Below are the volume per atom and density of states near the Fermi level of 12 crystals that contain germanium. The values are results of TPSS calculations carried out with VASP.

| crystal | volume per atom (Å³) | DOS within 0.2 eV of the Fermi level (states/eV per atom) |
|---|---|---|
| Ge7Sn (Cm) | 25.185 | 0.036 |
| Ge3Sn (P-4m2) | 26.658 | 0.058 |
| Si5GeC4 (Imm2) | 11.902 | 0.095 |
| PtIrGe2 (Pmc2_1) | 16.038 | 0.161 |
| NiPdSiGe (Pmn2_1) | 14.073 | 0.258 |
| PdPtSiGe (P2_1/m) | 15.653 | 0.269 |
| PtGe2 (Pnnm) | 17.854 | 0.358 |
| LaGe2 (I4_1/amd) | 24.055 | 0.365 |
| CaRu2Ge2 (I4/mmm) | 18.174 | 0.474 |
| NiGe (CsCl type) | 12.740 | 0.498 |
| TaGe (rock salt) | 17.897 | 0.625 |
| VWGe2 (Pmm2) | 14.884 | 0.738 |

The volume per atom ranges from 11.902 Å³ for Si5GeC4 to 26.658 Å³ for Ge3Sn. The values show no clear connection between volume per atom and density of states near the Fermi level.